For 20 point defects in crystals that contain silicon, the maximum gap near the Fermi level and outward shift of the neighbours were calculated with r2SCAN, using VASP 6.6.1. The results are gathered in the table below.

| crystal | crystal structure | defect | max. gap near the Fermi level (eV) | mean outward shift of neighbours (Å) |
|---|---|---|---|---|
| SiGe5N8 | Pm | N vacancy (site 5 of 8), cell of 27 atoms | 0.60 | -0.11 |
| MgSiN2 | I-42d | Si vacancy, cell of 31 atoms | 1.95 | 0.33 |
| HfTi3Ni4Si4 | P-43m | Ti vacancy, cell of 23 atoms | 0.37 | -0.06 |
| Ti5SiN8 | I-4 | Si-on-Ti antisite (site 1 of 2), cell of 28 atoms | 1.40 | -0.15 |
| Si4SnC5 | I-4 | Sn-on-C antisite (next to 4 Si), cell of 40 atoms | 1.02 | 0.39 |
| SiGeSn2O8 | Immm | O vacancy (next to 1 Ge, 1 Si and 1 Sn), cell of 23 atoms | 2.18 | -0.18 |
| Si5GeN8 | Pm | Si vacancy (site 3 of 5), cell of 27 atoms | 2.85 | 0.14 |
| Si11Sn | Cm | Si vacancy (site 3 of 11), cell of 23 atoms | 0.45 | 0.21 |
| Si3Ge4Sn3 | Cm | Ge-on-Sn antisite (site 2 of 3), cell of 30 atoms | 0.35 | -0.13 |
| Si7Ge3 | C2 | Ge-on-Si antisite (site 3 of 4), cell of 30 atoms | 0.77 | 0.04 |
| Si3Ge3N8 | P-6 | Si-on-N antisite (next to 2 Ge and 1 Si), cell of 28 atoms | 2.53 | 0.07 |
| TiSiC2 | P3m1 | C-on-Si antisite (site 1 of 2), cell of 32 atoms | 1.16 | -0.18 |
| SiGe | zinc blende | Si vacancy, cell of 31 atoms | 0.27 | -0.09 |
| SiC | P6_3mc | C-on-Si antisite (site 2 of 2), cell of 32 atoms | 1.77 | -0.17 |
| Si2SnN4 | Cc | Sn vacancy, cell of 27 atoms | 1.00 | -0.09 |
| Hf2SiSnO8 | Cmm2 | O vacancy (site 4 of 4), cell of 23 atoms | 2.21 | -0.06 |
| YTaSi2O8 | I-4m2 | O vacancy (site 1 of 2), cell of 35 atoms | 1.84 | -0.21 |
| HfSiSn2O8 | Immm | Hf-on-Sn antisite, cell of 24 atoms | 3.11 | 0.00 |
| Sc2Si2O7 | C2/m | Sc vacancy, cell of 32 atoms | 4.29 | 0.41 |
| ScInSi2O7 | C2 | O vacancy (site 1 of 4), cell of 32 atoms | 3.49 | -0.10 |

No clear connection between the outward shift of the neighbours and the maximum gap near the Fermi level can be seen among the crystals listed. Of all the crystals listed, the Sc vacancy in Sc2Si2O7 has the largest outward shift of the neighbours, at 0.41 Å. The smallest outward shift of the neighbours belongs to the O vacancy in YTaSi2O8, at -0.21 Å.